Point defects in crystals that contain iodine: calculated distance to the site's neighbours and change in volume per atom

Calculations with PET-OMat-S+D3(BJ) in UPET 0.3.1 give the distance to the site's neighbours and change in volume per atom listed below for 13 point defects in crystals that contain iodine.

| crystal | crystal structure | defect | mean distance to neighbours (Å) | change in volume (%) |
|---|---|---|---|---|
| YIO | P4/nmm | Se-doped, cell of 24 atoms | 3.674 | -1.0 |
| LuIO | P4/nmm | S-doped, cell of 24 atoms | 3.593 | -1.4 |
| CdPbI4 | P3m1 | In-doped, cell of 24 atoms | 3.140 | 1.0 |
| Ga2SnI6 | R3 | Bi-doped, cell of 36 atoms | 3.135 | -0.2 |
| La2GeI2 | R-3m | 25% Te | 3.115 | -1.3 |
| Bi2TeI | R-3m | 25% Br | 2.961 | -0.1 |
| BiSbSe2I2 | Pmn2_1 | Te-doped, cell of 24 atoms | 2.948 | 1.5 |
| Sb2SeSI2 | Pmc2_1 | Te-doped, cell of 24 atoms | 2.905 | 1.7 |
| SbI3 | R-3 | Si-doped, −0.5% biaxial strain in the (0001) plane, cell of 32 atoms | 2.870 | -0.8 |
| MgCdI2Br2 | Pmm2 | 25% Te | 2.781 | -0.1 |
| AgI | wurtzite | Te-doped, cell of 36 atoms | 2.669 | -0.6 |
| CsPbI3 | I4/mcm | 16.7% S | 2.623 | -8.6 |
| BeI2 | Ibam | 25% B | 2.389 | -1.3 |

The change in volume per atom ranges from -8.6 % for CsPbI3 with 16.7% S to 1.7 % for Te-doped Sb2SeSI2. No clear connection between the distance to the site's neighbours and the change in volume per atom can be seen among these crystals. Although the distance to the site's neighbours of Te-doped AgI (2.669 Å) is close to that of CsPbI3 with 16.7% S (2.623 Å), their change in volume per atom differs clearly: -0.6 % against -8.6 %.